**Calculated Poisson's ratio, transverse speed of sound and elastic constant C11 for crystals of two elements**

This table covers 9 crystals of two elements. Its columns hold the Poisson's ratio, transverse speed of sound and elastic constant C11, which we obtain from PBE calculations in the unnamed plane-wave code.

| crystal | structure | Poisson's ratio | transverse speed of sound (km/s) | C11 (GPa) |
|---|---|---|---|---|
| GeSe2 | I-42d | 0.22 | 1.5 | 28 |
| Ge3Pb | P-4m2 | 0.26 | 2.0 | 80 |
| In2S3 | R-3c | 0.36 | 2.2 | 113 |
| Lu2O3 | R-3 | 0.26 | 2.8 | 266 |
| NbZn3 | Cu3Au type | 0.25 | 3.0 | 194 |
| CoO | R-3m | 0.33 | 3.3 | 248 |
| WO3 | P4/nmm | 0.24 | 3.6 | 326 |
| AlRu | CsCl type | 0.28 | 3.7 | 315 |
| Mo3Si | Pm-3n | 0.28 | 3.8 | 465 |

The elastic constant C11 and the transverse speed of sound mostly go up together in this table. Compare Lu2O3 and NbZn3. The elastic constant C11 of Lu2O3 is higher, 266 GPa against 194 GPa, but its transverse speed of sound is lower: 2.8 km/s against 3.0 km/s.